The table below lists the minimum direct gap, electron affinity and ionisation energy of 10 films with (110) faces, as calculated with PBE0@PBE in GPAW. The calculations use structures that had previously been relaxed with r2SCAN.

| crystal | crystal structure | film | minimum direct gap (eV) | electron affinity (eV) | ionisation energy (eV) |
|---|---|---|---|---|---|
| AgGaS2(110) | I-42d | 8.2 Å | 3.69 | 3.59 | 7.219 |
| SiO2(110) | C222_1 | 13.0 Å | 4.53 | 3.56 | 8.085 |
| ZnS(110) | zinc blende | 9.5 Å | 4.29 | 2.94 | 7.230 |
| MgTe(110) | rock salt | 4.2 Å | 2.95 | 2.87 | 5.826 |
| SiC(110) | zinc blende | 9.2 Å, H-capped | 3.62 | 2.42 | 6.041 |
| CaSe(110) | rock salt | 12.5 Å | 3.67 | 1.72 | 5.391 |
| Rb2Se(110) | antifluorite | 17.2 Å | 3.16 | 1.32 | 4.422 |
| H4BrN(110) | P-43m | 14.0 Å | 5.69 | 1.13 | 6.824 |
| Li3ICl2(110) | I4/mmm | 13.7 Å | 6.58 | 0.94 | 7.297 |
| KCl(110) | CsCl type | 15.9 Å | 6.29 | 0.68 | 6.964 |

In general, a higher ionisation energy goes together with a larger minimum direct gap. Not every pair follows this pattern. For AgGaS2(110) the ionisation energy is 7.219 eV and for H4BrN(110) it is 6.824 eV, so AgGaS2(110) has the higher ionisation energy, yet the minimum direct gap of AgGaS2(110), 3.69 eV, is smaller than the 5.69 eV of H4BrN(110).

Another case that does not follow the tendency concerns SiO2(110) and KCl(110). SiO2(110) has the higher ionisation energy of the two (8.085 eV compared with 6.964 eV), whereas its minimum direct gap is smaller, at 4.53 eV compared with 6.29 eV for KCl(110). ZnS(110) and Li3ICl2(110) have nearly the same ionisation energy (7.230 eV and 7.297 eV) but clearly different minimum direct gaps: 4.29 eV and 6.58 eV. The ionisation energy is highest for SiO2(110), at 8.085 eV, and lowest for Rb2Se(110), at 4.422 eV.